**A table of elemental crystals with their elastic constant C12, elastic constant C44 and volume per atom**

The following table gives the calculated elastic constant C12, elastic constant C44 and volume per atom for each of 13 elemental crystals. All values were obtained with PBE+D3(BJ) in GPAW.

```
crystal,C12 (GPa),C44 (GPa),volume per atom (Å³)
Te (Pm-3m),31,1.96,31.112
Bi (Pm-3m),9,4.75,33.612
Ge (Pm-3m),26,8.62,19.152
Sb (Pm-3m),15,9.86,28.460
S (P3_121),6,13.27,23.475
Mg (bcc),40,35.85,21.587
Au (fcc),152,37.99,17.500
Al (fcc),65,44.64,15.816
Te (P3_121),12,48.78,31.719
Ag (fcc),100,53.04,16.867
As (R-3m),35,54.25,20.961
Au (bcc),164,71.77,17.530
Cu (fcc),144,96.40,11.418
```

The elastic constant C12 and the volume per atom tend to move in opposite directions: where the elastic constant C12 is higher, the volume per atom is mostly smaller. One exception is Au (bcc). Its elastic constant C12 of 164 GPa exceeds the 65 GPa of Al, while its volume per atom, at 17.530 Å³, is larger than that of Al, at 15.816 Å³. The tendency also fails for Te (Pm-3m) compared with S. The elastic constant C12 of Te (Pm-3m) is higher, 31 GPa as opposed to 6 GPa, yet Te (Pm-3m) has the larger volume per atom, 31.112 Å³ as against 23.475 Å³. The volume per atom is largest for Bi, which reaches 33.612 Å³, and smallest for Cu, which has 11.418 Å³.